Listed below are 10 crystals of space group P4/mmm that contain bismuth together with their formation energies. The values come from LDA calculations performed in GPAW. The mean atomic mass is not a calculated result but follows directly from the chemical formula. It should be kept in mind that these calculations do not establish whether each crystal can be made. Some of the crystals exist only on paper.

| crystal | mean atomic mass (u) | formation energy (eV/atom) |
|---|---|---|
| BiSe3 | 111.47 | 0.16 |
| AuBi3 | 205.98 | 0.15 |
| In2AgBi | 136.62 | 0.04 |
| Au2BiSb | 181.17 | 0.01 |
| LiBi | 107.96 | −0.42 |
| K2TaBiS6 | 66.05 | −0.69 |
| Mg2PbBiBr3 | 100.64 | −0.93 |
| LaY2BiSe4 | 105.20 | −1.43 |
| TaPb2BiO6 | 90.03 | −1.76 |
| Ba2TaBiO6 | 76.06 | −2.71 |

A higher formation energy usually goes with a higher mean atomic mass in this table. The trend does not hold for BiSe3 and Au2BiSb. Although the formation energy of BiSe3 is higher (0.16 eV/atom compared with 0.01 eV/atom), its mean atomic mass of 111.47 u is lower than the 181.17 u of Au2BiSb. The formation energies range from −2.71 eV/atom for Ba2TaBiO6 to 0.16 eV/atom for BiSe3. Averaged over the 3 crystals that contain tantalum, the formation energy is −1.72 eV/atom. The remaining crystals average −0.35 eV/atom.